Calculations with r2SCAN in the unnamed code gave the elastic constant C44, transverse speed of sound, mean nearest-neighbour distance and elastic constant C11 of the 8 crystals that contain magnesium listed here.

| crystal | structure | C44 (GPa) | transverse speed of sound (km/s) | mean nearest-neighbour distance (Å) | C11 (GPa) |
|---|---|---|---|---|---|
| Mg2TeSe | R3m | 13.19 | 2.09 | 2.634 | 67.4 |
| MgCdTe2 | P-3m1 | 5.61 | 1.45 | 3.003 | 76.6 |
| MgS | wurtzite | 20.01 | 3.19 | 2.450 | 90.5 |
| LaMg2Ge2 | P-3m1 | 33.26 | 2.57 | 2.815 | 95.4 |
| Sr3MgO4 | P4/mmm | 57.98 | 3.64 | 2.306 | 176.8 |
| MgZr2IN3 | P4/mmm | 26.07 | 3.12 | 2.297 | 297.6 |
| MgZnSn2O6 | R3 | 53.50 | 3.34 | 2.033 | 308.7 |
| MgSiN2 | I-42d | 182.40 | 5.82 | 1.836 | 326.4 |

No crystal in the table exceeded MgSiN2 in elastic constant C11, which came to 326.4 GPa, and none fell below Mg2TeSe, at 67.4 GPa. A higher elastic constant C11 mostly went together with a smaller mean nearest-neighbour distance. The tendency did not hold for MgCdTe2 and Mg2TeSe. With a higher elastic constant C11 (76.6 GPa against 67.4 GPa), MgCdTe2 nevertheless had the larger mean nearest-neighbour distance of the two (3.003 Å against 2.634 Å).